## Calculated gap between filled and empty levels, change in volume per atom and distance to the site's neighbours for arsenic-doped crystals that contain bismuth

For 7 arsenic-doped crystals that contain bismuth, gap between filled and empty levels, change in volume per atom and distance to the site's neighbours were calculated with PBEsol in VASP. The table sums up what came out.

```
crystal    crystal structure                      defect  gap between filled and empty levels (eV)  change in volume (%)  mean distance to neighbours (Å)
TlBiTeSe                 R3m  As-doped, cell of 28 atoms                                       0.0                -3.122                             3.06
BaMg2Bi2               P-3m1  As-doped, cell of 30 atoms                                       0.6                -1.789                             2.76
KBi2SbO6                  R3  As-doped, cell of 40 atoms                                       2.6                -1.550                             1.89
K3BiO3                 P2_13  As-doped, cell of 28 atoms                                       2.7                -1.506                             1.79
BiVO4                 I4_1/a  As-doped, cell of 24 atoms                                       2.0                -0.080                             2.49
CuBiSeO               P4/nmm  As-doped, cell of 32 atoms                                       0.0                 0.385                             2.43
ZnSnBi2O6                 R3  As-doped, cell of 40 atoms                                       3.0                 0.688                             2.30
```

In most cases a larger distance to the site's neighbours goes along with a smaller gap between filled and empty levels. As-doped BaMg2Bi2 and As-doped CuBiSeO are a case where it does not hold. As-doped BaMg2Bi2 has 2.76 Å for distance to the site's neighbours and As-doped CuBiSeO has 2.43 Å, yet the gap between filled and empty levels of As-doped BaMg2Bi2 is larger, at 0.6 eV against 0.0 eV.